The table below lists the change in volume per atom and distance to the site's neighbours of 16 point defects in crystals that contain molybdenum, calculated with SevenNet-0 in SevenNet 0.13.0.

| crystal | crystal structure | defect | change in volume (%) | mean distance to neighbours (Å) |
|---|---|---|---|---|
| W7Mo | P-4m2 | 3.57% Mn | −1.03 | 2.80 |
| WMo2 | CdI2 type | Cr-doped, cell of 27 atoms | −0.89 | 2.70 |
| CrMoN2 | P6_3/mmc | 12.5% Ti | −0.48 | 2.13 |
| NbAl2Ru2WMo2 | P-4m2 | 25% Zn | −0.01 | 2.69 |
| ZrHfMo4 | F-43m | 6.25% W | 0.10 | 2.70 |
| AlMoB | Cmcm | 25% W | 0.10 | 2.37 |
| Al2WMo5 | P-4m2 | Ti-doped, cell of 32 atoms | 0.11 | 2.90 |
| Mo | bcc | 3.12% W | 0.12 | 2.75 |
| LiMoC2 | R-3m | W-doped, cell of 28 atoms | 0.19 | 2.12 |
| MoN | P6_3mc | 4.17% Ir | 0.34 | 2.26 |
| Nb2W2Mo | I4/mmm | 10% Hf | 0.76 | 2.88 |
| ZrWMo2Si4 | Pmm2 | Ag-doped, cell of 32 atoms | 0.88 | 2.53 |
| MgMoO4 | P2/c | Ta-doped, cell of 24 atoms | 1.11 | 1.93 |
| W2MoN3 | P3m1 | In-doped, cell of 48 atoms | 1.30 | 2.16 |
| Mo2Si3Ge | Amm2 | 5.56% In | 1.60 | 2.75 |
| Ta2W3Mo | Cmm2 | 8.33% Bi | 1.65 | 2.87 |

In this table, the change in volume per atom shows no clear dependence on the distance to the site's neighbours.